**Overview of distance to the site's neighbours and change in volume per atom for point defects in crystals that contain gallium**

The table below lists the distance to the site's neighbours and change in volume per atom of 10 point defects in crystals that contain gallium, all calculated with r2SCAN in VASP.

```
crystal,crystal structure,defect,mean distance to neighbours (Å),change in volume (%)
GaIn2Sb3,Pm,"Te-doped, cell of 24 atoms",2.9084,1.486
GaAg3,Cu3Au type,"Zn-doped, cell of 32 atoms",2.8710,-0.549
Ga2TeS2,I4_1md,"Pb-doped, cell of 30 atoms",2.7982,3.297
AlGa3In2Sb6,P3m1,"Cd-doped, cell of 36 atoms",2.7662,-0.319
GaP,zinc blende,25% Na,2.7613,3.948
Li2GaAu,F-43m,"Ge-doped, cell of 32 atoms",2.6659,-0.134
AlGaBiAs,I2_12_12_1,"12.5% Si, +2% biaxial strain in the (001) plane",2.5840,-0.159
LiGa2Ni,Heusler,"Ru-doped, cell of 32 atoms",2.5808,1.401
AlGaAsP,R3m,"Cd-doped, cell of 28 atoms",2.5682,1.397
Sc2Ga2InN5,R3m,"Cd-doped, cell of 40 atoms",2.3055,1.875
```

Sorting by change in volume per atom does not bring the distance to the site's neighbours into any recognisable order. The largest change in volume per atom in the table belongs to GaP with 25% Na (3.948 %), the smallest change in volume per atom to Zn-doped GaAg3 (-0.549 %).